## Calculated density and volume per atom of crystals of space group P3m1

Calculations with PBE, run in VASP, supplied the density and volume per atom of the 20 crystals of space group P3m1 collected in the table below. The mean atomic mass listed in the table is not a result of the calculations. It follows directly from the chemical formula.

| crystal | density (g/cm³) | mean atomic mass (u) | volume per atom (Å³) |
|---|---|---|---|
| TaNbVN3 | 9.914 | 61.14 | 10.240 |
| Li4SO3 | 2.175 | 13.48 | 10.291 |
| ZrCrMoN3 | 7.492 | 46.87 | 10.387 |
| TaNb4CrN6 | 9.041 | 57.38 | 10.540 |
| Al2InBN4 | 4.552 | 29.45 | 10.745 |
| AlGa7N8 | 5.601 | 39.19 | 11.620 |
| Al4B4As3N5 | 3.945 | 27.87 | 11.732 |
| CrWTeO9 | 5.281 | 42.29 | 13.297 |
| Zn2SeO | 5.316 | 56.43 | 17.629 |
| GaInO2 | 5.086 | 54.14 | 17.675 |
| AlGaBP3 | 3.128 | 33.41 | 17.732 |
| VGaGe2 | 5.928 | 66.48 | 18.622 |
| CuAu2Sn | 12.587 | 144.05 | 19.003 |
| Cu2AsCl | 5.144 | 59.37 | 19.163 |
| Zn8SeS7 | 4.163 | 51.65 | 20.600 |
| PdPtSnBi | 11.797 | 157.30 | 22.141 |
| TiHgSbN | 6.522 | 96.06 | 24.457 |
| Ge3Sn | 5.192 | 84.15 | 26.915 |
| Si2GeSn3 | 4.698 | 80.82 | 28.566 |
| Hg2TeS | 7.301 | 140.21 | 31.889 |

The volume per atom spans a range from 10.240 Å³ for TaNbVN3 up to 31.889 Å³ for Hg2TeS. In most cases, the crystals with the larger volume per atom are also the ones with the higher mean atomic mass. AlGaBP3 and TaNbVN3 go against the tendency: AlGaBP3 has the larger volume per atom of the two (17.732 Å³ against 10.240 Å³), while its mean atomic mass is lower (33.41 u against 61.14 u). A mean volume per atom of 24.701 Å³ for the 3 crystals that contain germanium stands against 16.420 Å³ for all the others. CuAu2Sn and Cu2AsCl are almost identical in volume per atom, at 19.003 Å³ and 19.163 Å³, yet their mean atomic mass differs clearly: 144.05 u against 59.37 u.